Listed here are 7 crystals of space group R3m that contain arsenic together with their mean nearest-neighbour distance and density, which were obtained from SevenNet-0+D3(BJ) calculations in SevenNet. Mean atomic masses were obtained from the formulas and are not outputs of the calculations. These calculations do not establish that all of the crystals can be made, and some of them exist only on paper.

```
crystal      mean nearest-neighbour distance (Å)  density (g/cm³)  mean atomic mass (u)
AlBAs2                                      2.18            4.384                    47
AgAsNF                                      2.20            6.860                    54
SbAsTeSe2                                   2.78            6.205                    96
NaAsNF                                      2.07            4.225                    33
Ga2In2SbAs3                                 2.55            5.490                    89
AlInAs2                                     2.50            4.733                    73
ZnAlAsSe                                    2.43            4.515                    62
```

Of all entries, NaAsNF has the smallest mean nearest-neighbour distance at 2.07 Å, whereas SbAsTeSe2 reaches 2.78 Å, the largest mean nearest-neighbour distance listed. If the table is arranged by mean atomic mass, the mean nearest-neighbour distance follows the same order throughout.